**Table of band gap and electron affinity for sheets that contain hafnium**

Listed here are 11 sheets that contain hafnium together with their band gap and electron affinity, which were obtained from PBE+D3(BJ) calculations in GPAW.

| crystal | form | band gap (eV) | electron affinity (eV) |
|---|---|---|---|
| ZrHf2Se3S3 | single layer | 0.66 | 5.102 |
| ZrHf2Se6 | single layer | 0.44 | 5.035 |
| ZrHfTiSe6 | single layer | 0.00 | 5.231 |
| Hf3TiS8 | 3 layers | 0.60 | 5.594 |
| Zr3HfSe8 | single layer | 0.87 | 5.005 |
| HfSnS4 | single layer | 0.34 | 6.211 |
| ZrHfSnSe6 | single layer | 0.42 | 5.296 |
| HfPtS4 | 3 layers | 0.82 | 5.179 |
| Zr2HfS6 | 2 layers | 1.03 | 5.332 |
| HfSe2 | parallel, Se over Hf | 0.36 | 5.086 |
| Hf3TiSe7S | 2 layers | 0.31 | 5.229 |

Within this set, the band gap does not follow the electron affinity in any obvious way.